### Lattice parameter a and lattice parameter b, crystals of space group Pnc2

For 7 crystals of space group Pnc2, lattice parameter a and lattice parameter b as calculated with PET-OMat-S using UPET.

| crystal | a (Å) | b (Å) |
|---|---|---|
| ZrSnO4 | 5.2957 | 4.93 |
| HfSnO4 | 5.2788 | 4.88 |
| TiSnO4 | 5.1164 | 4.70 |
| TaVO4 | 5.1367 | 4.69 |
| VWO4 | 5.1551 | 4.67 |
| VSnO4 | 5.1550 | 4.66 |
| TiVO4 | 4.9651 | 4.55 |

Lattice parameter a ranges from 4.9651 Å for TiVO4 to 5.2957 Å for ZrSnO4. Mostly, a crystal with a larger lattice parameter b also has a larger lattice parameter a. For TiSnO4 the lattice parameter b is larger than for VWO4 (4.70 Å, 4.67 Å), but the lattice parameter a is smaller (5.1164 Å, 5.1551 Å).